I ran PBEsol calculations in Quantum ESPRESSO 7.5 for 11 films with (111) faces, and the table collects the resulting work function, surface energy and mean nearest-neighbour distance.

```
crystal     crystal structure    film  work function (eV)  surface energy (J/m²)  mean nearest-neighbour distance (Å)
Cd3Pd(111)         Cu3Au type   9.6 Å               4.502                   0.79                                 2.83
Al3Cu(111)         Cu3Au type   6.7 Å               4.181                   0.90                                 2.68
Ge(111)                 Pm-3m   9.2 Å               4.484                   0.99                                 2.60
Ag3Pt(111)         Cu3Au type   4.6 Å               5.061                   1.25                                 2.75
Al2Pt(111)       antifluorite   3.4 Å               4.380                   1.26                                 2.48
Zr(111)                   fcc   7.7 Å               4.438                   1.70                                 3.07
ZnPt3(111)         Cu3Au type   8.9 Å               5.329                   1.74                                 2.70
Fe3Ge(111)         Cu3Au type   6.2 Å               4.854                   1.83                                 2.49
Zr3Al(111)         Cu3Au type  10.0 Å               4.201                   1.90                                 2.97
Pt(111)                   fcc  11.4 Å               5.822                   1.92                                 2.76
Mn3Ge(111)         Cu3Au type  10.4 Å               4.736                   2.11                                 2.48
```

There is no obvious pattern connecting the surface energy with the mean nearest-neighbour distance in this set.